Calculations with PBEsol in VASP provide the density of states near the Fermi level, Young's modulus and longitudinal speed of sound of 11 crystals that contain calcium, which are set out in the table below.

```
crystal	DOS within 0.2 eV of the Fermi level (states/eV per atom)	Young's modulus (GPa)	longitudinal speed of sound (km/s)
SrCaNb2O6 (P4/mmm)	0.24	205.3	7.45
CaSi2 (I4_1/amd)	0.26	88.8	6.48
Ca3Al2Si2 (Immm)	0.29	90.0	6.66
CaSnPb2 (P4/mmm)	0.35	52.9	2.92
CaGe (Cmcm)	0.44	89.0	5.07
CaGa (Cmcm)	0.47	67.4	4.57
CaRu2Ge2 (I4/mmm)	0.48	136.0	5.07
CaPd2 (cubic Laves)	0.57	116.9	4.70
CaNi2Si2 (I4/mmm)	0.58	149.6	6.37
SrCa (P4/mmm)	1.23	17.7	3.22
CaMn (CsCl type)	1.29	44.7	4.02
```

In most cases, a crystal whose longitudinal speed of sound is higher than that of another also has the higher Young's modulus of the two, though some pairs depart from this pattern. An exception can be seen in CaSi2 compared with CaPd2, since CaSi2 has a higher longitudinal speed of sound (6.48 km/s as opposed to 4.70 km/s) but a lower Young's modulus (88.8 GPa as opposed to 116.9 GPa). The mean longitudinal speed of sound is 6.50 km/s among the 3 crystals that contain silicon and 4.63 km/s among those that do not. Of all the crystals listed, SrCaNb2O6 shows the highest longitudinal speed of sound (7.45 km/s), while the lowest longitudinal speed of sound belongs to CaSnPb2 (2.92 km/s).